**Point defects in crystals that contain hafnium: density of states near the Fermi level and defect formation energy**

We calculated the density of states near the Fermi level and defect formation energy of 13 point defects in crystals that contain hafnium. The method was r2SCAN+D3(BJ), and the program was VASP 6.6.1.

```
crystal      crystal structure                                                defect  DOS within 0.4 eV of the Fermi level (states/eV per atom)  defect formation energy (eV)
Hf2TaSnS8                 P3m1             S vacancy (site 7 of 8), cell of 47 atoms                                                       0.28                         4.604
HfTiSe4                  P-3m1                          Ti vacancy, cell of 23 atoms                                                       0.36                         6.638
Hf2TiSe6                  C2/m                   Ti-on-Hf antisite, cell of 27 atoms                                                       0.15                         0.837
HfNbS4                   P-3m1            S vacancy (next to 3 Hf), cell of 23 atoms                                                       0.50                         4.365
Zr2HfNbTe8                C2/m                   Te-on-Zr antisite, cell of 24 atoms                                                       0.38                         4.157
HfTaTeSe3                   Pm  Hf vacancy (next to 3 Se and 3 Te), cell of 23 atoms                                                       0.35                         3.927
Hf2TeSe2S                   Pm                    S-on-Te antisite, cell of 24 atoms                                                       0.03                        -1.339
Hf5Te3Se7                 P3m1            Te vacancy (site 1 of 3), cell of 44 atoms                                                       0.29                         3.137
ZrHf2Nb2S10                 Cm            S vacancy (site 4 of 10), cell of 29 atoms                                                       0.23                         2.862
HfSiTe                  P4/nmm                          Te vacancy, cell of 23 atoms                                                       0.34                         3.440
HfTeSe                    P3m1                   Se-on-Te antisite, cell of 27 atoms                                                       0.11                        -0.855
Hf3TaSe6S2                P2/m  Se vacancy (next to 1 Hf and 2 Ta), cell of 35 atoms                                                       0.24                         2.734
HfTaSe4                  P-3m1                          Hf vacancy, cell of 23 atoms                                                       0.59                         7.352
```

The defect formation energy ranges from -1.339 eV for the S-on-Te antisite in Hf2TeSe2S to 7.352 eV for the Hf vacancy in HfTaSe4. In most cases, a crystal with a higher defect formation energy also has a higher density of states near the Fermi level. This is a tendency, not a law. Compare the S vacancy in Hf2TaSnS8 and the Hf vacancy in HfTaTeSe3: defect formation energy 4.604 eV and 3.927 eV, density of states near the Fermi level 0.28 states/eV per atom and 0.35 states/eV per atom. Here the crystal with the higher defect formation energy has the lower density of states near the Fermi level, against the trend.

All defects here carry no charge. The energies assume that atoms are exchanged with the pure elements.